## Calculated change in volume per atom, maximum gap near the Fermi level and distance to the site's neighbours of point defects in crystals that contain barium

In the table that follows, 12 point defects in crystals that contain barium are listed together with their change in volume per atom, maximum gap near the Fermi level and distance to the site's neighbours, as calculated with PBEsol in VASP.

<table>
<tr><th>crystal</th><th>crystal structure</th><th>defect</th><th>change in volume (%)</th><th>max. gap near the Fermi level (eV)</th><th>mean distance to neighbours (Å)</th></tr>
<tr><td>BaZrO3</td><td>cubic perovskite</td><td>16.7% N</td><td>2.006</td><td>1.709</td><td>2.1742</td></tr>
<tr><td>BaSrTi2O6</td><td>Cm</td><td>Sc-doped, cell of 30 atoms</td><td>2.185</td><td>2.127</td><td>2.0701</td></tr>
<tr><td>Ba2TaAlO6</td><td>P4/mmm</td><td>Zn-doped, cell of 40 atoms</td><td>2.034</td><td>0.930</td><td>2.1634</td></tr>
<tr><td>BaSnO3</td><td>cubic perovskite</td><td>Tl-doped, cell of 40 atoms</td><td>-0.588</td><td>0.514</td><td>2.9166</td></tr>
<tr><td>BaMg2Bi2</td><td>P-3m1</td><td>25% Sn</td><td>-0.595</td><td>0.253</td><td>2.9394</td></tr>
<tr><td>BaCaGa4O8</td><td>Imm2</td><td>6.25% Cl</td><td>5.661</td><td>2.888</td><td>2.3497</td></tr>
<tr><td>BaAg2S2</td><td>P-3m1</td><td>16.7% K</td><td>-0.628</td><td>0.853</td><td>3.1225</td></tr>
<tr><td>Ba2NdNbO6</td><td>C2/m</td><td>16.7% P</td><td>11.540</td><td>0.495</td><td>2.5886</td></tr>
<tr><td>BaSrLi2H6</td><td>P4/mmm</td><td>8.33% O</td><td>0.208</td><td>1.825</td><td>1.8246</td></tr>
<tr><td>BaLiF3</td><td>cubic perovskite</td><td>Mg-doped, cell of 40 atoms</td><td>2.072</td><td>6.681</td><td>1.9536</td></tr>
<tr><td>Ba2TiMnO6</td><td>Fm-3m</td><td>Na-doped, cell of 40 atoms</td><td>-0.820</td><td>0.807</td><td>2.7538</td></tr>
<tr><td>BaTi2PbO6</td><td>Pmm2</td><td>16.7% N</td><td>1.693</td><td>0.854</td><td>2.0305</td></tr>
</table>

- The distance to the site's neighbours and the maximum gap near the Fermi level are broadly related in the opposite sense, a larger distance to the site's neighbours usually going with a smaller maximum gap near the Fermi level.
- The tendency does not hold for BaCaGa4O8 with 6.25% Cl and BaTi2PbO6 with 16.7% N. Here BaCaGa4O8 with 6.25% Cl has the larger distance to the site's neighbours (2.3497 Å, against 2.0305 Å for BaTi2PbO6 with 16.7% N), but its maximum gap near the Fermi level, 2.888 eV, is larger than the 0.854 eV found for BaTi2PbO6 with 16.7% N.
- The largest maximum gap near the Fermi level in the table is found for Mg-doped BaLiF3 (6.681 eV), and the smallest maximum gap near the Fermi level for BaMg2Bi2 with 25% Sn (0.253 eV).